### Results for crystals that contain zirconium: minimum direct gap, volume per atom and effective hole mass

The table lists the minimum direct gap, volume per atom and effective hole mass of 10 crystals that contain zirconium, calculated with r2SCAN in VASP 6.6.1. Unlike the other columns, the mean atomic mass needs no calculation and follows from the formula.

| crystal | minimum direct gap (eV) | volume per atom (Å³) | mean atomic mass (u) | hole mass (mₑ) |
|---|---|---|---|---|
| Zr2HfPb3O9 (P3m1) | 3.529 | 14.57 | 75 | 0.869 |
| Zr2As2S (P-3m1) | 1.082 | 24.16 | 73 | 0.463 |
| Zr2SnPbO6 (Pmm2) | 2.017 | 14.54 | 60 | 0.602 |
| ZrHf2SiO8 (I-4m2) | 4.776 | 11.96 | 50 | 2.742 |
| ZrHf2Ge2O10 (R3m) | 2.508 | 10.08 | 50 | 1.070 |
| KLaZr2O6 (Amm2) | 4.004 | 14.21 | 46 | 1.424 |
| ZrSiSn2O6 (Amm2) | 2.388 | 13.36 | 45 | 0.480 |
| ZrGe5N8 (R-3m) | 1.252 | 10.67 | 40 | 0.447 |
| ZrGeO4 (Pmn2_1) | 2.602 | 11.11 | 38 | 1.802 |
| Zr3TiO8 (Pmmm) | 2.184 | 10.57 | 37 | 0.670 |

Of all entries, ZrHf2SiO8 reaches the largest effective hole mass with 2.742 mₑ, while ZrGe5N8 stays at 0.447 mₑ, the smallest value listed. Crystals with a larger effective hole mass mostly have a larger minimum direct gap as well.

An exception appears with Zr2As2S, whose effective hole mass of 0.463 mₑ exceeds that of ZrGe5N8 (0.447 mₑ). Its minimum direct gap, 1.082 eV, is nevertheless smaller than that of ZrGe5N8, 1.252 eV. Averaged over the 3 crystals that contain hafnium, the effective hole mass is 1.560 mₑ. For the rest it is 0.841 mₑ.